We calculated the maximum atomic spin moment and maximum gap near the Fermi level of 8 point defects in crystals that contain zirconium with PBE0@PBE, using GPAW 26.7.0, and list them in the table. The geometries were taken from an earlier relaxation with PBE, a method different from the one used here.

```
crystal,crystal structure,defect,max. spin moment of an atom (μB),max. gap near the Fermi level (eV)
Zr3Hf3N4O6,Cm,12.5% C,0.173,2.513
ZrCdB2O6,R-3,"Ge-doped, cell of 40 atoms",0.213,2.570
ZrO2,Ccce,"N-doped, −3.6% biaxial strain in the (110) plane, cell of 24 atoms",0.225,2.966
Zr3HfO8,Amm2,6.25% N,0.227,3.204
Mg2Zr3O8,P6_3mc,"La-doped, cell of 26 atoms",0.262,3.467
ZrHfSi2O8,I-4m2,12.5% N,0.279,3.006
ZrHfO4,P-4m2,"Hf vacancy, cell of 23 atoms",0.419,3.188
ZrHfGe2O8,I-4,"Ge vacancy (site 1 of 2), cell of 23 atoms",0.427,3.396
```

The largest maximum gap near the Fermi level belongs to La-doped Mg2Zr3O8 (3.467 eV) and the smallest to Zr3Hf3N4O6 with 12.5% C (2.513 eV). The maximum atomic spin moment and the maximum gap near the Fermi level largely go together: a larger maximum atomic spin moment usually comes with a larger maximum gap near the Fermi level. Not every pair fits, however. Compared with Zr3HfO8 with 6.25% N, ZrHfSi2O8 with 12.5% N has the larger maximum atomic spin moment, 0.279 μB against 0.227 μB, and still its maximum gap near the Fermi level of 3.006 eV is smaller than the 3.204 eV of Zr3HfO8 with 6.25% N.